Below are the volume per atom and density of 15 crystals of space group Cmmm. The calculations used PBEsol as implemented in Quantum ESPRESSO 7.5. Mean atomic masses need no calculation of the kind above. They are read off the chemical formula.

```
crystal,volume per atom (Å³),mean atomic mass (u),density (g/cm³)
AlW,15.1,105.4,11.6
Hf3TiGe4,18.7,109.2,9.7
Ti2Al6CuPt3,14.5,75.5,8.7
Al3Ni2Pt,12.6,65.6,8.6
AlCo2Mo,12.1,60.2,8.3
Al3NiRu2,12.7,57.0,7.4
ScHfCo4Si4,13.1,57.2,7.3
HfGe3O8,10.2,43.7,7.1
ZrNb3O8,10.3,41.5,6.7
ZrTiN2,10.6,41.8,6.5
SrLaCuO4,12.9,50.6,6.5
SrLi2TaNbO7,11.7,40.6,5.8
Y2Sc5InN8,12.2,39.3,5.4
Y2MgNiCu,20.1,64.9,5.4
SrCaCu4Si4,16.3,49.4,5.0
```

The volume per atom is largest for Y2MgNiCu, at 20.1 Å³, and smallest for HfGe3O8, at 10.2 Å³. Crystals with a higher mean atomic mass mostly have a larger volume per atom as well.

The tendency does not hold for Al3Ni2Pt and SrCaCu4Si4. Although Al3Ni2Pt has a higher mean atomic mass (65.6 u against 49.4 u), its volume per atom of 12.6 Å³ is smaller than the 16.3 Å³ of SrCaCu4Si4. The mean atomic mass hardly separates Al3Ni2Pt (65.6 u) from Y2MgNiCu (64.9 u). Their volumes per atom, 12.6 Å³ and 20.1 Å³, are clearly apart.